### Results for crystals with the zinc-blende structure: minimum direct gaps

Calculations with TASK in GPAW were made for 7 crystals with the zinc-blende structure, and the minimum direct gaps obtained from them are listed below. All structures used here had first been relaxed with PBEsol. The column with the mean atomic mass did not come from the calculations but from the formulas.

| crystal | minimum direct gap (eV) | mean atomic mass (u) |
|---|---|---|
| SiC | 5.6 | 20.05 |
| AlP | 4.8 | 28.98 |
| BP | 3.6 | 20.89 |
| GaP | 3.3 | 50.35 |
| InP | 1.8 | 72.90 |
| SiSn | 1.7 | 73.40 |
| GaSb | 0.9 | 95.74 |

Crystals with a higher mean atomic mass tended to have a smaller minimum direct gap. One exception was AlP: its mean atomic mass was higher than that of BP (28.98 u against 20.89 u), yet its minimum direct gap, 4.8 eV, was larger than the 3.6 eV of BP. The series BP 3.6 eV, AlP 4.8 eV, GaP 3.3 eV, InP 1.8 eV, in which one element moved down its group, showed no steady trend in the minimum direct gap. The largest minimum direct gap in the table was that of SiC, 5.6 eV, and the smallest was that of GaSb, 0.9 eV.